## Calculated density of states near the Fermi level and Fermi velocity of crystals that contain germanium

Using Quantum ESPRESSO 7.5 with PW91, we calculated the density of states near the Fermi level and Fermi velocity of 6 crystals that contain germanium. The results are tabulated here. Crystal structures were relaxed beforehand with PBE.

```
crystal  structure  DOS within 0.2 eV of the Fermi level (states/eV per atom)  mean Fermi velocity (×10⁵ m/s)
SiGe     NiAs type                                                        0.4                           11.14
GeSnPb2        R3m                                                        0.3                            5.90
Si2GeC       P-4m2                                                        0.2                            4.79
GePb2C       P-4m2                                                        0.4                            4.13
TaGe      P6_3/mmc                                                        0.9                            3.76
TiGe      P6_3/mmc                                                        0.3                            3.12
```

The tabulated values show no consistent link between density of states near the Fermi level and Fermi velocity.